Calculated band gaps for crystals that contain zinc

We ran G0W0@PBEsol calculations in VASP on 18 crystals that contain zinc, and what you see in the table are the resulting band gaps. We took the structures as relaxed with PBEsol and then ran the calculations on them. Unlike the other values, the mean atomic mass doesn't come from a calculation. The formula fixes it.

| crystal | structure | mean atomic mass (u) | band gap (eV) |
|---|---|---|---|
| KZnF3 | cubic perovskite | 32.29 | 7.6 |
| ZnF2 | rutile | 34.46 | 7.1 |
| Mg2ZnO3 | P-3m1 | 27.00 | 5.2 |
| Mg3ZnO4 | Pm-3m | 25.29 | 4.5 |
| Zn2SiSnO6 | R3 | 37.35 | 4.2 |
| MgZnS2 | P-4m2 | 38.45 | 3.9 |
| MgZn2S3 | P3m1 | 41.87 | 3.5 |
| MgZnO2 | P-6m2 | 30.42 | 3.0 |
| Zn4SeS3 | P3m1 | 54.58 | 2.7 |
| MgZn2Se3 | P3m1 | 65.33 | 2.5 |
| ZnTe | wurtzite | 96.49 | 2.3 |
| Zn2TeSe | P-4m2 | 84.33 | 1.8 |
| ZnCdSe2 | P-4m2 | 83.93 | 1.5 |
| ZnCdTeSe | Pmm2 | 96.09 | 1.2 |
| ZnPbS2 | P-4m2 | 84.17 | 1.2 |
| Zn2TeS | P3m1 | 72.60 | 1.1 |
| Zn4TeSeS2 | P3m1 | 66.53 | 1.0 |
| KZnAs | P-6m2 | 59.80 | 1.0 |

A crystal with a larger band gap here usually has a lower mean atomic mass, though it isn't a strict rule. Not every crystal fits, though. ZnTe has a band gap of 2.3 eV against 1.0 eV for KZnAs, but its mean atomic mass, at 96.49 u, is higher than the 59.80 u of KZnAs.